# Crystals with the rock-salt structure and their lattice parameters a

Below you'll find lattice parameters a for 10 crystals with the rock-salt structure. These are calculated values. I used VASP with vdW-DF. I didn't calculate the mean atomic mass. It's taken from the formula of each crystal.

| crystal | mean atomic mass (u) | a (Å) |
|---|---|---|
| NiO | 37.35 | 4.2835 |
| BaS | 84.70 | 6.5316 |
| PbSe | 143.09 | 6.3301 |
| LaTe | 133.25 | 6.5902 |
| CdO | 64.20 | 4.8447 |
| AuPd | 151.69 | 5.4679 |
| InTe | 121.21 | 6.4529 |
| PbTe | 167.40 | 6.6958 |
| MoP | 63.46 | 5.0233 |
| PbS | 119.63 | 6.1089 |

If you sort by mean atomic mass, the lattice parameter a mostly rises along with it. A higher mean atomic mass tends to mean a larger lattice parameter a. Compare AuPd with BaS. AuPd has a higher mean atomic mass (151.69 u against 84.70 u). Its lattice parameter a, though, is smaller: 5.4679 Å against 6.5316 Å.